The table below gives the effective electron mass and band gap of 7 crystals of four elements. All values come from r2SCAN calculations carried out in VASP.

```
crystal    structure  electron mass (mₑ)  band gap (eV)
CsMgBiH6        P3m1                 0.9           3.11
CaTi2PbO6       Amm2                 0.8           2.74
KLiTa2O6        Cmmm                 0.4           2.67
BaHfSO2       P4/mmm                 0.4           2.53
NaInSnO4      Pmc2_1                 0.3           2.32
MgIn4HgS8      F-43m                 0.1           1.37
Na6AgAuO2      Fm-3m                 0.2           1.01
```

A larger effective electron mass tends to go with a larger band gap in this table. Compare Na6AgAuO2 with MgIn4HgS8. The effective electron mass of Na6AgAuO2 is larger (0.2 mₑ against 0.1 mₑ), while its band gap is smaller (1.01 eV against 1.37 eV).